Films with (110) faces: density of states near the Fermi level and work function

Here we have 7 films with (110) faces, and for each one the table lists the density of states near the Fermi level and work function, which we calculated with PBE in CP2K 2026.2. We took the structures as relaxed with PBEsol and then ran the calculations on them.

| crystal | crystal structure | film | DOS within 0.2 eV of the Fermi level (states/eV per atom) | work function (eV) |
|---|---|---|---|---|
| Ni2Mo(110) | Immm | 8.4 Å | 0.774 | 4.965 |
| TiAlCoRh(110) | P4mm | 4.2 Å | 0.765 | 4.554 |
| HfTiSi2Ge2(110) | F222 | 8.6 Å | 0.597 | 3.978 |
| LaIrP(110) | I4_1md | 7.3 Å | 0.480 | 3.546 |
| LiZn(110) | CsCl type | 17.2 Å | 0.340 | 3.395 |
| ZrTi2N2O(110) | I4mm | 10.9 Å | 0.423 | 2.413 |
| ZrTiN2(110) | P4/mmm | 8.8 Å | 0.474 | 2.281 |

For work function, the two ends are Ni2Mo(110) at 4.965 eV and ZrTiN2(110) at 2.281 eV. Now compare work function with density of states near the Fermi level: crystals with a larger work function mostly have a higher density of states near the Fermi level too. If you compare LiZn(110) with ZrTiN2(110), it goes against the trend. LiZn(110) has the larger work function (3.395 eV against 2.281 eV), and still its density of states near the Fermi level (0.340 states/eV per atom) is lower than that of ZrTiN2(110) (0.474 states/eV per atom).